**Point defects in crystals that contain sulfur: calculated change in volume per atom, distance to the site's neighbours and maximum gap near the Fermi level**

Using the unnamed code with PBE+D3(BJ), I obtained change in volume per atom, distance to the site's neighbours and maximum gap near the Fermi level for 13 point defects in crystals that contain sulfur. These are listed in the table.

```
crystal,crystal structure,defect,change in volume (%),mean distance to neighbours (Å),max. gap near the Fermi level (eV)
Bi2Sb2Te5S,Pm,"Br-doped, cell of 40 atoms",1.10,3.102,0.271
PtSnSeS3,P3m1,"25% Sb, −0.8% biaxial strain in the (0001) plane",1.01,2.598,0.278
SnSeS,P3m1,"Cl-doped, cell of 36 atoms",0.71,2.786,0.316
Mo4TeSe4S3,Cm,"Br-doped, cell of 24 atoms",0.00,2.604,0.370
BiSb3Te4S2,R3m,"Se-doped, cell of 30 atoms",0.68,2.902,0.398
Hf2SeS3,P3m1,"Lu-doped, cell of 24 atoms",-0.23,2.626,0.458
WS2,P6_3/mmc,"6.25% Br, +2.4% biaxial strain in the (0001) plane",0.74,2.652,0.495
Sb2TeSeS,P2/m,25% Hg,-2.47,2.984,0.510
Mo4SeS7,Cm,7.14% Cl,-0.08,2.489,0.574
WSeS,P-6m2,"Br-doped, cell of 48 atoms",-0.39,2.602,0.679
WMo3Se4S4,Cm,8.33% V,-0.67,2.393,0.695
W3Se2S4,Cm,12.5% Cl,0.19,2.496,0.838
Al8Se5S3,Pm,"Ge-doped, cell of 32 atoms",-1.11,2.496,0.926
```

On the whole, a larger maximum gap near the Fermi level goes with a smaller change in volume per atom in this table. An exception is W3Se2S4 with 12.5% Cl: its maximum gap near the Fermi level (0.838 eV) is larger than that of Sb2TeSeS with 25% Hg (0.510 eV), yet its change in volume per atom (0.19 %) is larger than that of Sb2TeSeS with 25% Hg (-2.47 %). Comparing WS2 with 6.25% Br with Br-doped Mo4TeSe4S3 gives another exception. WS2 with 6.25% Br has the larger maximum gap near the Fermi level, 0.495 eV compared with 0.370 eV. Its change in volume per atom, however, is larger, with 0.74 % for WS2 with 6.25% Br and 0.00 % for Br-doped Mo4TeSe4S3. The largest maximum gap near the Fermi level in the table belongs to Ge-doped Al8Se5S3 (0.926 eV), the smallest to Br-doped Bi2Sb2Te5S (0.271 eV). The 4 crystals that contain tungsten have a mean maximum gap near the Fermi level of 0.677 eV. The others have a mean of 0.456 eV.